**Survey of formation energy and volume per atom in crystals of two elements**

The table lists the formation energy and volume per atom of 11 crystals of two elements, calculated with SevenNet-l3i5 in SevenNet. Unlike the other columns, the mean atomic mass requires no calculation, only the formula.

```
crystal,structure,formation energy (eV/atom),mean atomic mass (u),volume per atom (Å³)
CoNi,P4/mmm,-0.025,58.8,10.85
Ni3Ru,Pmmn,0.059,69.3,11.53
PtRu2,P6_3/mmc,0.062,132.4,14.49
TiPt,Pmma,-0.963,121.5,15.71
TiAl3,I4/mmm,-0.433,32.2,15.90
PdSi,NiAs type,-0.418,67.3,16.03
MnSi,P6_3/mmc,0.198,41.5,16.51
SiGe,Iba2,0.155,50.4,20.05
CaPd,CsCl type,-0.677,73.2,22.03
SiSn,rock salt,0.347,73.4,22.66
Sb3S4,P6_3/m,-0.112,70.5,26.13
```

Sb3S4 shows the largest volume per atom of the set, 26.13 Å³, and CoNi the smallest, 10.85 Å³. Within this set, the formation energy does not follow the volume per atom in any recognizable way. TiPt and TiAl3 are close in volume per atom, at 15.71 Å³ and 15.90 Å³, yet well apart in formation energy, at -0.963 eV/atom and -0.433 eV/atom.